Calculations with PBEsol in VASP provide the Poisson's ratio, longitudinal speed of sound, band gap and entropy at 298 K of 14 crystals that contain tellurium, which are set out in the table below.

```
crystal             Poisson's ratio  longitudinal speed of sound (km/s)  band gap (eV)  entropy at 298 K (J/(K·mol of atoms))
FeTe2 (Pnnm)                 0.2044                                 5.1          0.000                                     31
La4TeS3 (Pm-3m)              0.2963                                 4.6          0.000                                     37
Tl2CdTe4 (I-4)               0.2801                                 2.4          0.000                                     51
CdHg3Te4 (P-43m)             0.3509                                 2.9          0.000                                     52
Sn3TeSe2 (P-3m1)             0.2568                                 3.8          0.000                                     48
NiTe (NiAs type)             0.3532                                 4.4          0.000                                     39
K2HgSnTe4 (I-42m)            0.2827                                 2.4          0.316                                     50
GaCuTe2 (I-42d)              0.2951                                 3.9          0.347                                     40
Cd4TeS3 (P-43m)              0.3665                                 3.9          0.625                                     39
ZnCdTe2 (P-4m2)              0.3255                                 3.5          0.825                                     44
Zn4Te3S (P-43m)              0.3006                                 4.1          1.021                                     38
BaSrTe2 (P4/mmm)             0.2584                                 3.4          1.481                                     48
Ba2TeSe (P4/mmm)             0.2632                                 3.5          1.573                                     49
BeTe (zinc blende)           0.2246                                 4.7          1.828                                     26
```

The longitudinal speed of sound and the entropy at 298 K tend to run in opposite directions here: a higher longitudinal speed of sound usually goes together with a lower entropy at 298 K. The comparison between CdHg3Te4 and K2HgSnTe4 does not fit this picture. The longitudinal speed of sound of CdHg3Te4 is 2.9 km/s, higher than the 2.4 km/s of K2HgSnTe4, but the entropy at 298 K of CdHg3Te4 is higher, at 52 J/(K·mol of atoms) compared with 50 J/(K·mol of atoms). The highest entropy at 298 K in the table is found for CdHg3Te4, namely 52 J/(K·mol of atoms), and the lowest for BeTe, namely 26 J/(K·mol of atoms).